**Calculated effective hole mass and band gap of crystals of space group P1**

For 10 crystals of space group P1, the effective hole mass and band gap listed here come from calculations with PBEsol, carried out in VASP 6.6.1. Unlike the other columns, the mean atomic mass needs no calculation of this kind, since it comes straight from the formula.

```
crystal         hole mass (mₑ)  mean atomic mass (u)  band gap (eV)
Zn2Cd3HgTe6               0.11                 119.5          0.505
Ge6Te5S                   0.16                  92.2          0.430
Zn10TeSe3S6               0.32                  60.5          1.603
Al5SbAs2P2                0.41                  46.8          1.144
Ga6As3PN2                 0.45                  58.5          0.914
Mg4ZnCdO6                 1.13                  30.9          1.943
MgZn3Cl8                  1.38                  42.0          4.265
ZrCdAu6SeS5               1.55                 116.1          0.473
BaPb2As2O8                1.61                  63.8          3.170
Mg3ZnSi2Sn2O12            2.56                  31.2          2.215
```

At one end of the range stands MgZn3Cl8, whose band gap of 4.265 eV is the largest here. At the other end is Ge6Te5S, with 0.430 eV. The mean atomic mass and the band gap tend to pull in opposite directions: where the mean atomic mass is higher, the band gap is usually smaller. BaPb2As2O8 and Al5SbAs2P2 go against the tendency: BaPb2As2O8 has the higher mean atomic mass of the two (63.8 u against 46.8 u), while its band gap is larger (3.170 eV against 1.144 eV). Also at odds with the trend are Zn2Cd3HgTe6 and Ge6Te5S. The mean atomic mass of Zn2Cd3HgTe6 is higher (119.5 u against 92.2 u for Ge6Te5S), and yet Ge6Te5S shows a band gap of 0.430 eV while that of Zn2Cd3HgTe6 is 0.505 eV, so it is Zn2Cd3HgTe6 whose band gap is larger. Taken as a group, the 3 crystals that contain magnesium reach an average band gap of 2.808 eV, whereas the rest average 1.177 eV.